## Titanium vacancies: maximum shift of a host atom and outward shift of the neighbours

This file covers 12 titanium vacancies. Their maximum shift of a host atom and outward shift of the neighbours are results of calculations with GFN1-xTB in tblite 0.8.0, not measured values.

| crystal | crystal structure | defect | max. shift of a host atom (Å) | mean outward shift of neighbours (Å) |
|---|---|---|---|---|
| Ti | hcp | Ti vacancy, +2.4% biaxial strain in the (0001) plane, cell of 35 atoms | 0.015 | −0.004 |
| TiVC2 | P4/mmm | Ti vacancy, cell of 31 atoms | 0.048 | 0.008 |
| TiC | rock salt | Ti vacancy, cell of 31 atoms | 0.066 | 0.066 |
| TiN | I4/mmm | Ti vacancy, −1% biaxial strain in the (001) plane, cell of 31 atoms | 0.086 | 0.078 |
| Ti4CN3 | R-3m | Ti vacancy (next to 3 C and 3 N), cell of 31 atoms | 0.089 | 0.079 |
| Ti4CN | Cmmm | Ti vacancy (next to 1 C and 2 N), cell of 23 atoms | 0.114 | 0.091 |
| Ti3CN2 | P-3m1 | Ti vacancy (next to 6 N), cell of 23 atoms | 0.128 | 0.128 |
| HfTi4C2N3 | Cm | Ti vacancy (site 1 of 4), cell of 29 atoms | 0.144 | 0.113 |
| HfTi4N4 | I4/m | Ti vacancy, cell of 35 atoms | 0.148 | 0.100 |
| Ti3AlO6 | R3 | Ti vacancy (site 3 of 3), cell of 39 atoms | 0.312 | 0.171 |
| ZrTi7N4 | Amm2 | Ti vacancy (site 2 of 4), cell of 23 atoms | 0.420 | 0.049 |
| Ti3SeS5 | – | Ti vacancy (next to 6 S), sheet, cell of 26 atoms | 1.639 | 0.339 |

As a tendency, the maximum shift of a host atom is larger for crystals whose outward shift of the neighbours is larger. One case that departs from this is the Ti vacancy in Ti4CN, whose outward shift of the neighbours of 0.091 Å exceeds the 0.049 Å of the Ti vacancy in ZrTi7N4, while its maximum shift of a host atom of 0.114 Å is smaller than the 0.420 Å of the Ti vacancy in ZrTi7N4. Values of the outward shift of the neighbours lie between −0.004 Å, for the Ti vacancy in Ti, and 0.339 Å, for the Ti vacancy in Ti3SeS5.